CP2K was used with LDA to calculate minimum direct gap and lattice parameter a. The calculations cover 9 crystals of space group I-4 that contain sulfur. The table below gives the results. The column for mean atomic mass does not come from the calculations. It is derived from the formula of each crystal.

```
crystal,minimum direct gap (eV),a (Å),mean atomic mass (u)
AlGaCu2S4,1.3,5.23,44.0
ZnGa2S4,2.3,5.19,47.6
YGaCu2S4,1.4,5.33,51.7
Al2HgS4,2.2,5.42,54.7
ZnCuAgGeS4,0.4,5.28,54.7
GaInCu2S4,0.4,5.34,55.0
AlGaAg2S4,1.3,5.59,55.1
ZnAg2SnS4,0.4,5.66,66.0
YInAg2S4,1.3,5.70,68.5
```

Of all crystals in the table, YInAg2S4 has the largest lattice parameter a, with 5.70 Å. ZnGa2S4 has the smallest, with 5.19 Å. Sorting by lattice parameter a gives a rough picture of the mean atomic mass. Crystals with a larger lattice parameter a mostly also have a higher mean atomic mass. Compare AlGaCu2S4 with ZnGa2S4. The lattice parameter a is 5.23 Å for AlGaCu2S4 and 5.19 Å for ZnGa2S4, so it is larger for AlGaCu2S4. The mean atomic mass is 44.0 u for AlGaCu2S4 and 47.6 u for ZnGa2S4, which is lower for AlGaCu2S4. Consider the 4 crystals that contain silver. Their lattice parameter a averages 5.56 Å. The remaining crystals average 5.30 Å.